**Table of work function and density of states near the Fermi level for films that contain aluminium**

The table lists the work function and density of states near the Fermi level of 12 films that contain aluminium, calculated with PBEsol in CP2K 2026.2. Before these calculations, all structures had been relaxed with r2SCAN.

```json
[
  {"crystal": "NaAlGe(100)", "crystal structure": "P4/nmm", "film": "12.4 Å", "work function (eV)": 3.45, "DOS within 0.2 eV of the Fermi level (states/eV per atom)": 0.10},
  {"crystal": "NbAlN2(11-20)", "crystal structure": "R-3m", "film": "8.7 Å", "work function (eV)": 3.61, "DOS within 0.2 eV of the Fermi level (states/eV per atom)": 0.19},
  {"crystal": "SrAlGe(11-20)", "crystal structure": "P-6m2", "film": "12.9 Å", "work function (eV)": 3.68, "DOS within 0.2 eV of the Fermi level (states/eV per atom)": 0.38},
  {"crystal": "ZrAl2(10-10)", "crystal structure": "P6_3/mmc", "film": "13.7 Å", "work function (eV)": 3.92, "DOS within 0.2 eV of the Fermi level (states/eV per atom)": 0.49},
  {"crystal": "Lu2AlGaB8(010)", "crystal structure": "Amm2", "film": "4.6 Å", "work function (eV)": 4.09, "DOS within 0.2 eV of the Fermi level (states/eV per atom)": 0.39},
  {"crystal": "Ti2AlCu(001)", "crystal structure": "P2_1/m", "film": "22.5 Å", "work function (eV)": 4.23, "DOS within 0.2 eV of the Fermi level (states/eV per atom)": 1.07},
  {"crystal": "Al3Ir(11-20)", "crystal structure": "R-3m", "film": "7.2 Å", "work function (eV)": 4.35, "DOS within 0.2 eV of the Fermi level (states/eV per atom)": 0.53},
  {"crystal": "TiAlCu2(110)", "crystal structure": "Heusler", "film": "4.2 Å", "work function (eV)": 4.44, "DOS within 0.2 eV of the Fermi level (states/eV per atom)": 0.88},
  {"crystal": "NbAl5Ni2(100)", "crystal structure": "I4/mmm", "film": "5.9 Å", "work function (eV)": 4.44, "DOS within 0.2 eV of the Fermi level (states/eV per atom)": 0.46},
  {"crystal": "Al2Cu(101)", "crystal structure": "I4/mcm", "film": "3.8 Å", "work function (eV)": 4.57, "DOS within 0.2 eV of the Fermi level (states/eV per atom)": 0.52},
  {"crystal": "Al5Co2NiIr2(110)", "crystal structure": "P2/m", "film": "5.3 Å", "work function (eV)": 4.64, "DOS within 0.2 eV of the Fermi level (states/eV per atom)": 0.63},
  {"crystal": "Al3NiPt(11-20)", "crystal structure": "P3m1", "film": "4.1 Å", "work function (eV)": 4.68, "DOS within 0.2 eV of the Fermi level (states/eV per atom)": 0.65}
]
```

Crystals with a higher density of states near the Fermi level mostly have a larger work function as well. Ti2AlCu(001) and Al2Cu(101) go against this tendency. The density of states near the Fermi level of Ti2AlCu(001) is higher (1.07 states/eV per atom against 0.52 states/eV per atom), yet its work function is smaller: 4.23 eV against 4.57 eV. Of all entries, Ti2AlCu(001) has the highest density of states near the Fermi level (1.07 states/eV per atom) and NaAlGe(100) the lowest (0.10 states/eV per atom).